Calculated band gap and ionisation energy for films that contain selenium

The table below gives the band gap and ionisation energy of 6 films that contain selenium, calculated with HSEsol in VASP. The crystal structures were relaxed beforehand with a different method, HSE06.

| crystal | crystal structure | film | band gap (eV) | ionisation energy (eV) |
|---|---|---|---|---|
| Mg2Zn2HgSe5(100) | I-4m2 | 8.3 Å | 2.208 | 6.1 |
| Cd4HgTe4Se(100) | Imm2 | 9.1 Å | 1.884 | 5.8 |
| Mg6Se5S(010) | C2/m | 17.2 Å | 1.992 | 5.5 |
| MgSnPbSe3(11-20) | P3m1 | 4.1 Å | 2.504 | 5.5 |
| Sr5TeSe4(001) | I4/m | 12.6 Å | 2.927 | 5.1 |
| Pb3TeSe2(110) | P2/m | 3.8 Å | 0.780 | 4.6 |

The band gap and the ionisation energy of these crystals do not follow each other in any clear way. The largest band gap in the table belongs to Sr5TeSe4(001), at 2.927 eV, and the smallest to Pb3TeSe2(110), at 0.780 eV.